Change in volume per atom and density of states near the Fermi level in point defects in crystals that contain carbon, calculated values

This table covers 9 point defects in crystals that contain carbon. It shows the change in volume per atom and density of states near the Fermi level of each. The values were computed with PBEsol, using VASP.

| crystal | crystal structure | defect | change in volume (%) | DOS within 0.4 eV of the Fermi level (states/eV per atom) |
|---|---|---|---|---|
| V3WC4 | Pm-3m | 25% B | 1.66 | 0.523 |
| Nb2C | CdI2 type | 16.7% N | −0.48 | 0.457 |
| Ti2CO | R-3m | 25% Hf | 5.74 | 0.372 |
| ZrTiCN | P4/mmm | Mo-doped, cell of 32 atoms | −0.07 | 0.336 |
| TiTa2C3 | P-3m1 | P-doped, cell of 24 atoms | 3.70 | 0.336 |
| Ti2CN | R-3m | 6.25% Pb | 3.15 | 0.312 |
| TaSiC2 | P3m1 | N-doped, cell of 32 atoms | −0.64 | 0.277 |
| In2TeC | R3m | 12.5% Zn | −3.16 | 0.182 |
| Si5Ge2C3 | I-4m2 | 20% In | 7.17 | 0.159 |

The change in volume per atom ranges from −3.16 % to 7.17 %. The low end is In2TeC with 12.5% Zn. The high end is Si5Ge2C3 with 20% In. There is no clear trend of the change in volume per atom with the density of states near the Fermi level in this table.